**Table: effective electron mass, band gap and density, crystals of space group I-4m2 that contain oxygen**

Table of effective electron mass, band gap and density, calculated with r2SCAN in VASP 6.6.1, covering 8 crystals of space group I-4m2 that contain oxygen.

| crystal | electron mass (mₑ) | band gap (eV) | density (g/cm³) |
|---|---|---|---|
| LiLaV2O7 | 0.49 | 0.589 | 4.630 |
| LiLaNb2O7 | 0.54 | 2.051 | 5.004 |
| LiLaTa2O7 | 0.54 | 2.780 | 6.941 |
| ZrHfO4 | 0.68 | 4.618 | 6.552 |
| Sc3Si2N3O4 | 0.72 | 1.802 | 4.341 |
| HfSiO4 | 1.48 | 4.508 | 6.695 |
| NbSi2BiO8 | 1.56 | 1.208 | 5.816 |
| ThHfSi2O8 | 1.86 | 5.180 | 6.819 |

Range of band gap: from 0.589 eV for LiLaV2O7 up to 5.180 eV for ThHfSi2O8. There is a general tendency here for a higher density to go with a larger band gap. Against the trend, LiLaTa2O7 has a band gap of 2.780 eV, smaller than the 4.618 eV of ZrHfO4, even though its density of 6.941 g/cm³ is higher than the 6.552 g/cm³ of ZrHfO4. The band gap goes up steadily as one element is swapped for the next down its group (LiLaV2O7 0.589 eV, LiLaNb2O7 2.051 eV, LiLaTa2O7 2.780 eV).